The volume per atom, bulk modulus and Poisson's ratio of crystals that contain thallium, as calculated

Listed below are 13 crystals that contain thallium with their volume per atom, bulk modulus and Poisson's ratio. All values were calculated with LDA in CP2K.

| crystal | volume per atom (Å³) | bulk modulus (GPa) | Poisson's ratio |
|---|---|---|---|
| KTlBr2 (P-3m1) | 33.470 | 22 | 0.3443 |
| Tl2Te5 (I4/m) | 33.263 | 23 | 0.2387 |
| GaTlTeSe (R3m) | 28.970 | 31 | 0.2659 |
| GaTlGe2Te2 (R3m) | 28.602 | 33 | 0.2462 |
| CaTl3 (Cu3Au type) | 26.183 | 43 | 0.3332 |
| InTlTe3 (R3m) | 29.770 | 50 | 0.3973 |
| TlBiS2 (P6_3/mmc) | 25.457 | 52 | 0.3003 |
| TlAgSe2 (I-42d) | 27.778 | 55 | 0.3852 |
| InTlS2 (P6_3/mmc) | 22.770 | 60 | 0.3002 |
| LaTlHg2 (Heusler) | 25.036 | 67 | 0.4026 |
| Al2TlP3 (I-4m2) | 21.939 | 79 | 0.2810 |
| Sc6TlSnB2 (Fm-3m) | 19.003 | 90 | 0.1922 |
| TlBiO3 (cubic perovskite) | 15.215 | 112 | 0.2720 |

No clear tendency is found when the Poisson's ratio is compared with the volume per atom in this set.

It cannot be concluded from these calculations that all of the crystals can be made. Some of them have so far existed only on paper.